## Volume per atom, formation energy and density of states near the Fermi level of crystals of space group C2/m

Here are calculated values for 12 crystals of space group C2/m, covering volume per atom, formation energy and density of states near the Fermi level, obtained with PBEsol using VASP 6.6.1.

| crystal | volume per atom (Å³) | formation energy (eV/atom) | DOS within 0.2 eV of the Fermi level (states/eV per atom) |
|---|---|---|---|
| Zn2Ge3 | 17.272 | 0.1907 | 0.37 |
| Cu3Ir | 12.214 | 0.1033 | 0.68 |
| Cr2Al2C3 | 10.245 | 0.1003 | 0.49 |
| NiCu6 | 11.175 | 0.0027 | 0.42 |
| In2Au3Bi | 21.720 | -0.0323 | 0.38 |
| InAg2 | 18.494 | -0.0357 | 0.26 |
| Ag3AuSn4 | 22.469 | -0.0697 | 0.36 |
| Nb3Mo4 | 16.136 | -0.0921 | 0.55 |
| Ag2Pd3Sn | 16.009 | -0.3258 | 0.31 |
| Li4CdGeO4 | 10.707 | -1.3969 | 0.20 |
| AlIn2FeO6 | 10.250 | -1.5464 | 0.41 |
| Zr3HfN4 | 11.689 | -1.9773 | 0.31 |

Ag3AuSn4 has the largest volume per atom in the table at 22.469 Å³, while Cr2Al2C3 has the smallest at 10.245 Å³. Sorting by density of states near the Fermi level tells little about the volume per atom here, as the two do not appear to be related. For the 3 crystals that contain silver, the mean volume per atom is 18.991 Å³. The rest of the table averages 13.490 Å³.